Calculated band gap and energy above the bulk of single layers that contain chlorine

Using VASP and PBE+D3(BJ), we obtained the band gap and energy above the bulk of 15 single layers that contain chlorine, listed in the table that follows.

| crystal | band gap (eV) | energy above the bulk (J/m²) |
|---|---|---|
| Ga4N3Cl3 | 2.05 | 0.243 |
| YInCl2 | 0.00 | 0.256 |
| CuTe2Cl | 0.86 | 0.431 |
| TiZnCl2O2 | 2.14 | 0.236 |
| ZrHf3N4Cl4 | 2.24 | 0.287 |
| ZrVAs2Cl2 | 0.00 | 0.444 |
| ZrTiP2Cl2 | 0.00 | 0.321 |
| TiCl3 | 0.00 | 0.236 |
| ZrTi3N4Cl4 | 0.84 | 0.266 |
| MgZnAsCl | 0.00 | 0.343 |
| ZrPCl | 2.06 | 0.355 |
| VClO | 0.00 | 0.262 |
| Re3Se4Cl | 1.15 | 0.436 |
| V2BrClO2 | 0.00 | 0.277 |
| ZrCl2 | 0.96 | 0.316 |

Ga4N3Cl3 and ZrPCl have almost the same band gap (2.05 eV and 2.06 eV) but a clearly different energy above the bulk: 0.243 J/m² against 0.355 J/m². We find no clear relation between the band gap and the energy above the bulk in this table. Of the crystals listed, 3 contain nitrogen. Their band gap averages 1.71 eV, against 0.60 eV for the remaining ones.